This table gathers calculated values of the Young's modulus, bulk modulus, Poisson's ratio and maximum zone-centre phonon frequency without LO shift for 13 crystals that contain manganese. All of them come from SevenNet-0 calculations run in SevenNet.

| crystal | structure | Young's modulus (GPa) | bulk modulus (GPa) | Poisson's ratio | max. phonon at Γ, no LO shift (cm⁻¹) |
|---|---|---|---|---|---|
| Mn2CuO3 | I4/mmm | 92 | 141.1 | 0.3910 | 312.80 |
| MnNi2Pd | I4/mmm | 92 | 135.3 | 0.3865 | 224.54 |
| Mn3TeS2 | P3m1 | 42 | 55.4 | 0.3741 | 289.59 |
| MnCoNi5Cu | Pmmm | 136 | 148.5 | 0.3472 | 260.39 |
| KMnS2 | C2/c | 8 | 8.9 | 0.3425 | 441.63 |
| MnFe4W | P6_3mc | 193 | 190.8 | 0.3317 | 398.50 |
| MnFeCo3Ni3 | P-4m2 | 127 | 125.8 | 0.3312 | 275.74 |
| MnPbSe2 | I4_1/amd | 69 | 67.1 | 0.3286 | 165.18 |
| MnFe6 | C2/m | 146 | 127.5 | 0.3092 | 251.41 |
| MnCr2Sb3 | P-3m1 | 89 | 75.6 | 0.3034 | 251.30 |
| MnHI | P6_3/mmc | 31 | 24.1 | 0.2828 | 2060.02 |
| Mn2FePt | P4/mmm | 134 | 101.1 | 0.2788 | 244.26 |
| Mn2FeCo | P4/mmm | 144 | 93.9 | 0.2445 | 253.46 |

The highest maximum zone-centre phonon frequency without LO shift in this set belongs to MnHI (2060.02 cm⁻¹), and the lowest maximum zone-centre phonon frequency without LO shift belongs to MnPbSe2 (165.18 cm⁻¹). In this table, Young's modulus and maximum zone-centre phonon frequency without LO shift show no clear relation to each other.